This log entry collects the formation energy, volume per atom and density of 12 crystals that contain nitrogen, calculated at the LDA level in SIESTA 5.4.2. The mean atomic mass is not a calculated result but follows directly from the formula. Some of these crystals exist only on paper, and the calculations here do not show which of them can be made.

```
crystal            mean atomic mass (u)  formation energy (eV/atom)  volume per atom (Å³)  density (g/cm³)
Ga2In3AsN4 (Imm2)                    61                      -0.374                 15.50              6.6
GaBN2 (P3m1)                         27                      -0.987                  8.43              5.3
NaPN2 (I-42d)                        20                      -1.109                 10.59              3.2
InAlN2 (Pna2_1)                      42                      -1.145                 12.48              5.6
Sc2Ga2InN5 (Imm2)                    41                      -1.241                 10.59              6.5
ScAlInN3 (P3m1)                      38                      -1.420                 10.52              6.0
Ta3Nb4N7 (C2/m)                      72                      -1.603                 10.38             11.6
YSc3In2N6 (C2/m)                     45                      -1.663                 12.01              6.2
TiNb7N8 (P2/m)                       51                      -1.752                 10.26              8.2
TiVN2 (P-3m1)                        32                      -1.921                  8.89              5.9
ZrTi3V2N6 (Pmm2)                     35                      -2.097                  9.34              6.2
YSc4N5 (Immm)                        34                      -2.493                 11.55              4.9
```

Sorting by density roughly sorts by mean atomic mass as well, with a higher density usually meaning a higher mean atomic mass. Not every pair follows the tendency. The density of ZrTi3V2N6 is higher than that of InAlN2 (6.2 g/cm³ versus 5.6 g/cm³), while its mean atomic mass of 35 u is lower than the 42 u of InAlN2.

InAlN2 is less dense than ZrTi3V2N6 even though its atoms are heavier. The reason is that they take up more room, 12.48 Å³ per atom against 9.34 Å³. The highest density in the table belongs to Ta3Nb4N7 (11.6 g/cm³), the lowest density to NaPN2 (3.2 g/cm³).